# Results for crystals of space group P2/m that contain silicon: formation energy, mean nearest-neighbour distance and density

The following table holds 7 crystals of space group P2/m that contain silicon together with their formation energy, mean nearest-neighbour distance and density, all calculated by me with r2SCAN in VASP.

```
crystal     formation energy (eV/atom)  mean nearest-neighbour distance (Å)  density (g/cm³)
W2Si3Ge                        −0.1812                               2.5870             10.5
W3MoSi8                        −0.3447                               2.5866              9.0
TaW2MoSi8                      −0.3514                               2.6165              8.8
VW2MoSi8                       −0.3692                               2.5650              7.7
Cd4SiGeO8                      −1.7036                               1.9791              7.2
NiPd2IrSi8                     −0.3037                               2.3917              6.4
Si3Sn                           0.1219                               2.4185              3.6
```

The density ranges from 3.6 g/cm³ for Si3Sn up to 10.5 g/cm³ for W2Si3Ge. Crystals with a larger mean nearest-neighbour distance mostly have a higher density as well. The tendency does not hold for Si3Sn and Cd4SiGeO8: although the mean nearest-neighbour distance of Si3Sn (2.4185 Å) is larger than that of Cd4SiGeO8 (1.9791 Å), the density of Si3Sn (3.6 g/cm³) is lower than that of Cd4SiGeO8 (7.2 g/cm³). The mean nearest-neighbour distance is nearly the same for W2Si3Ge and VW2MoSi8 (2.5870 Å and 2.5650 Å), yet their densities differ clearly: 10.5 g/cm³ and 7.7 g/cm³.